## Results for films that contain bromine: surface energy and mean nearest-neighbour distance

The table lists the surface energy and mean nearest-neighbour distance of 9 films that contain bromine, calculated with PET-OMAD-S in UPET.

| crystal | crystal structure | film | surface energy (J/m²) | mean nearest-neighbour distance (Å) |
|---|---|---|---|---|
| Cs5Br4Cl(100) | I4/m | 16.9 Å | 0.11 | 3.46 |
| CsSrBr3(100) | Pnma | 12.6 Å | 0.20 | 3.07 |
| Na4TlBrCl4(11-20) | R-3m | 8.1 Å | 0.28 | 2.75 |
| MgSn2Br6(10-10) | P-31m | 12.2 Å | 0.17 | 2.71 |
| In2PBr(100) | Pmn2_1 | 8.3 Å | 0.10 | 2.61 |
| LiBr(10-10) | wurtzite | 7.2 Å | 0.18 | 2.43 |
| CuAgBr2(11-20) | R3m | 8.1 Å | 0.06 | 2.43 |
| LiCuBr2(100) | Pmn2_1 | 6.0 Å | 0.11 | 2.40 |
| Zn2AsBr(11-20) | R3m | 10.1 Å | 0.22 | 2.40 |

No clear relation between surface energy and mean nearest-neighbour distance showed up in this table.